Computed surface energy and density of states near the Fermi level for films with (110) faces that contain platinum

For 16 films with (110) faces that contain platinum, the table gives the surface energy and density of states near the Fermi level, all calculated in Quantum ESPRESSO 7.5 at the PBEsol level.

```
crystal          crystal structure    film  surface energy (J/m²)  DOS within 0.2 eV of the Fermi level (states/eV per atom)
NiPtSiGe(110)                 P4mm   9.5 Å                    0.8                                                        0.2
Zn2PdPt(110)                  Pmmm   4.4 Å                    1.5                                                        0.3
AlPt(110)                CsCl type  13.0 Å                    1.2                                                        0.4
MnPtAs(110)           half-Heusler   6.3 Å                    1.3                                                        0.4
Al4Ni3Pt(110)               P4/mmm   8.2 Å                    1.6                                                        0.4
YZnPt(110)                    I4mm   9.9 Å                    1.0                                                        0.5
Al2Pt(110)            antifluorite  10.4 Å                    1.5                                                        0.5
CdPtPb(110)           half-Heusler   9.2 Å                    0.8                                                        0.5
In2Pt(110)            antifluorite   6.8 Å                    1.0                                                        0.7
Al4CoPtRu2(110)             P4/mmm   8.4 Å                    2.2                                                        0.7
Al3CoPtIr(110)                P4mm   6.1 Å                    2.2                                                        0.7
Fe3CoNiPt(110)                P4mm   5.6 Å                    2.5                                                        0.9
Al4Co2NiPt(110)             P4/mmm   4.0 Å                    2.1                                                        1.0
FeNiPt2(110)                  Pmmm   8.6 Å                    2.0                                                        1.1
PtIr4(110)                    I4/m   8.6 Å                    3.4                                                        1.2
Zr2CuPt(110)                P4/mmm   4.7 Å                    1.8                                                        1.5
```

In most cases, the crystals with a higher density of states near the Fermi level also show a higher surface energy. Compare In2Pt(110) with Al4Ni3Pt(110). Although the density of states near the Fermi level of In2Pt(110) is higher (0.7 states/eV per atom against 0.4 states/eV per atom), its surface energy is lower, at 1.0 J/m² against 1.6 J/m².

CdPtPb(110) and Zn2PdPt(110) also go against the trend. CdPtPb(110) has the higher density of states near the Fermi level (0.5 states/eV per atom against 0.3 states/eV per atom), yet its surface energy is lower (0.8 J/m² against 1.5 J/m²). The mean surface energy is 2.2 J/m² across the 4 crystals that contain cobalt, compared with 1.5 J/m² across the others.